**Calculated density of states near the Fermi level, mean nearest-neighbour distance and formation energy of crystals of space group P4/nmm**

This section collects the density of states near the Fermi level, mean nearest-neighbour distance and formation energy of 9 crystals of space group P4/nmm. Every value was obtained from PBE calculations carried out in VASP 6.6.1.

```
crystal   DOS within 0.2 eV of the Fermi level (states/eV per atom)  mean nearest-neighbour distance (Å)  formation energy (eV/atom)
TiTaN                                                         0.967                                2.219                      -0.774
TaRuN                                                         0.731                                2.143                      -0.567
VAlN                                                          0.578                                2.036                      -0.608
TiNiSi                                                        0.539                                2.436                      -0.769
LaFeAsO                                                       0.489                                2.352                      -1.826
BaZn2Ga2                                                      0.474                                2.834                      -0.330
LaMgBN                                                        0.342                                1.970                      -0.675
MnCuP                                                         0.295                                2.310                      -0.263
ScHfN2                                                        0.232                                2.221                      -1.896
```

Comparing the mean nearest-neighbour distance with the density of states near the Fermi level across the table reveals no clear trend. The mean nearest-neighbour distance is nearly identical for TiTaN and ScHfN2, at 2.219 Å and 2.221 Å, but their density of states near the Fermi level differs markedly, being 0.967 states/eV per atom and 0.232 states/eV per atom respectively. The density of states near the Fermi level ranges from 0.232 states/eV per atom for ScHfN2 to 0.967 states/eV per atom for TiTaN.